Using the unnamed code at the r2SCAN level, we obtained the electron affinity and minimum direct gap of 20 films that contain gallium, as listed below. For the geometries, we relied on an earlier relaxation with PBE.

```
crystal             crystal structure    film  electron affinity (eV)  minimum direct gap (eV)
GaIn4P5(11-20)                    R3m   4.2 Å                     3.6                      2.3
Ga3InP4(11-20)                   P3m1   7.9 Å                     3.7                      2.2
Al2Ga2SbAs3(11-20)                R3m   4.1 Å                     3.6                      2.0
Al2Ga2InSb5(11-20)                R3m   4.5 Å                     3.8                      1.6
GaIn4Sb5(11-20)                   R3m   4.6 Å                     3.8                      1.6
GaInN2(11-20)                     R3m   6.8 Å                     4.5                      1.2
ScAlGaN3(010)                    C2/c   4.6 Å                     3.1                      1.1
GaInAs2(11-20)                    R3m  10.6 Å                     4.1                      1.0
Ga2InAs3(010)                    Imm2  12.5 Å                     4.2                      1.0
LiGaTe2(11-20)                    R3m  11.0 Å                     4.5                      1.0
AlGa2In2As5(11-20)                R3m   6.3 Å                     4.6                      0.9
GaInSe3(11-20)                    R3c  10.2 Å                     5.3                      0.9
Al2Ga3SbAs4(010)                 Imm2   6.2 Å                     4.8                      0.8
GaIn3N4(010)                       Cm   8.7 Å                     4.8                      0.7
GaIn4Bi5(100)                   I-4m2   4.8 Å                     3.9                      0.7
Ga3InSb4(11-20)                   R3m  11.2 Å                     4.0                      0.7
Ga2SbAs(11-20)                    R3m   6.4 Å                     4.6                      0.7
GaIn5As6(010)                      Cm  19.5 Å                     4.5                      0.6
GaAlSb2(11-20)                    R3m   6.6 Å                     4.7                      0.5
Ga2CO(11-20)                     P3m1   6.7 Å                     5.1                      0.2
```

- A larger minimum direct gap mostly goes together with a smaller electron affinity.
- For GaInSe3(11-20) and GaIn5As6(010), the trend does not hold: the minimum direct gap is 0.9 eV for GaInSe3(11-20) and 0.6 eV for GaIn5As6(010), whereas the electron affinity is 5.3 eV and 4.5 eV, respectively, so the electron affinity of GaInSe3(11-20) is larger.
- In GaInN2(11-20) and GaIn4Bi5(100) we find one more exception: GaInN2(11-20) has the larger minimum direct gap (1.2 eV vs. 0.7 eV), while its electron affinity is larger (4.5 eV vs. 3.9 eV).
- Of all entries, GaIn4P5(11-20) has the largest minimum direct gap (2.3 eV) and Ga2CO(11-20) the smallest (0.2 eV).